# Crystals that contain lanthanum: calculated mean nearest-neighbour distance, band gap and density

The table below gives the mean nearest-neighbour distance, band gap and density for 7 crystals that contain lanthanum, all of them calculated with PBEsol+U in SIESTA.

| crystal | structure | mean nearest-neighbour distance (Å) | band gap (eV) | density (g/cm³) |
|---|---|---|---|---|
| LaCuO2 | R-3m | 1.97 | 3.003 | 5.45 |
| LaYCu2O4 | P2/m | 1.94 | 2.768 | 5.28 |
| KLaTi2O6 | I-42m | 2.09 | 2.273 | 5.16 |
| KLaTi2O6 | Amm2 | 2.11 | 2.236 | 5.09 |
| LaTi2AgO6 | P4/mmm | 2.09 | 2.202 | 6.17 |
| KLaTi2O6 | Fm-3m | 2.12 | 2.117 | 5.12 |
| LiLaV2O7 | I-4m2 | 1.91 | 0.736 | 4.63 |

Across this set, the mean nearest-neighbour distance does not follow the band gap in any clear way. In this set, the mean nearest-neighbour distance is largest for KLaTi2O6 (Fm-3m) and smallest for LiLaV2O7, at 2.12 Å and 1.91 Å respectively.